Density and volume per atom for a set of crystals that contain antimony

Here are calculated values for 8 crystals that contain antimony, covering density and volume per atom, obtained with PBEsol using ABINIT 10.8.3. The mean atomic mass given in the table is derived from the formula alone.

| crystal | density (g/cm³) | mean atomic mass (u) | volume per atom (Å³) |
|---|---|---|---|
| Al4SbAs2P (P3m1) | 3.600 | 51.3 | 23.7 |
| Al3GaSbAs2P (Pm) | 3.983 | 56.7 | 23.6 |
| AlGaSbP (Pmm2) | 4.256 | 62.4 | 24.3 |
| AlGaSbAs (P3m1) | 4.747 | 73.3 | 25.7 |
| Al2Ga2Sb3As (P3m1) | 4.826 | 79.2 | 27.3 |
| Ga4SbAs2P (P3m1) | 5.147 | 72.7 | 23.5 |
| In4SbAs2P (P3m1) | 5.444 | 95.2 | 29.0 |
| Ga4SbN3 (P6_3mc) | 6.173 | 55.3 | 14.9 |

In4SbAs2P has the largest volume per atom in the table at 29.0 Å³, while Ga4SbN3 has the smallest at 14.9 Å³. As a rough rule in this table, the mean atomic mass is higher for crystals whose volume per atom is larger, although not every pair follows it. One pair that goes against the trend is Al4SbAs2P and Ga4SbAs2P. The volume per atom is 23.7 Å³ for Al4SbAs2P and 23.5 Å³ for Ga4SbAs2P, while the mean atomic mass is 51.3 u and 72.7 u, so the mean atomic mass of Al4SbAs2P is lower despite its larger volume per atom. Despite a very similar volume per atom, 23.7 Å³ and 23.5 Å³, the mean atomic mass of Al4SbAs2P (51.3 u) is clearly different from that of Ga4SbAs2P (72.7 u). In the sequence Al4SbAs2P 23.7 Å³, Ga4SbAs2P 23.5 Å³, In4SbAs2P 29.0 Å³, the volume per atom changes direction along the way rather than moving one way throughout.